Computed shear modulus, bulk modulus and volume per atom for crystals of three elements

For 8 crystals of three elements, the shear modulus, bulk modulus and volume per atom were obtained from SevenNet-l3i5 calculations in SevenNet and are collected in the following table.

```
crystal           shear modulus (GPa)  bulk modulus (GPa)  volume per atom (Å³)
Cs2RbF3 (I4/mmm)                   11                20.4                27.205
In2AsP (Pm)                        27                52.0                28.026
MnPd9Pt2 (P-3m1)                   59               173.2                15.284
NiPt2Sn (P4/mmm)                   51               180.9                15.666
AlIn4Sb5 (Cm)                      13                38.4                35.197
Al7Co4Pt (Pmmm)                    64               140.1                15.061
MgGaIn2 (I-4m2)                     2                39.3                23.482
LaIrGe (I4_1md)                    19               104.2                23.156
```

The largest volume per atom in the table is found for AlIn4Sb5 (35.197 Å³), and the smallest for Al7Co4Pt (15.061 Å³). Crystals with a larger volume per atom tend to have a lower bulk modulus. An exception is found for NiPt2Sn and Al7Co4Pt. The volume per atom of NiPt2Sn is larger (15.666 Å³ against 15.061 Å³), yet its bulk modulus is higher (180.9 GPa against 140.1 GPa). Averaged over the 3 crystals that contain platinum, the volume per atom is 15.337 Å³. For the rest of the table, the average is 27.413 Å³.